Computed surface energy and work function for films with (110) faces that contain tin

This table collects PBE results for the surface energy and work function of 12 films with (110) faces that contain tin. I performed the calculations with VASP 6.6.1.

```
crystal         crystal structure    film  surface energy (J/m²)  work function (eV)
CuSnAs2(110)                I-42d   8.2 Å                    0.6                4.75
LiNi2Sn(110)              Heusler   4.2 Å                    0.9                3.82
Li2SnPb(110)              Heusler   9.9 Å                    0.4                3.49
Cd2Ni3Sn2(110)               C2/m  11.6 Å                    1.0                4.32
CuSn4(110)                   Ccce   5.6 Å                    0.3                4.25
MgCuSn(110)          half-Heusler  11.0 Å                    0.8                4.20
ZnSnSb2(110)                I-42d   6.8 Å                    0.5                4.62
TiCo2Sn(110)              Heusler   8.6 Å                    1.6                4.24
Si2GeSn(110)               P4/mmm  13.6 Å                    0.4                4.39
AuSn4(110)                   Ccce   5.8 Å                    0.3                4.19
Ni2AuSn(110)              Heusler   4.4 Å                    1.0                4.58
TiSnTe4(110)                 Imma  11.4 Å                    0.1                4.74
```

I find the largest work function for CuSnAs2(110) and the smallest for Li2SnPb(110), at 4.75 eV and 3.49 eV respectively. I find no clear relation between the work function and the surface energy in this set. Although the work function of MgCuSn(110) (4.20 eV) is close to that of TiCo2Sn(110) (4.24 eV), their surface energies differ markedly, at 0.8 J/m² and 1.6 J/m².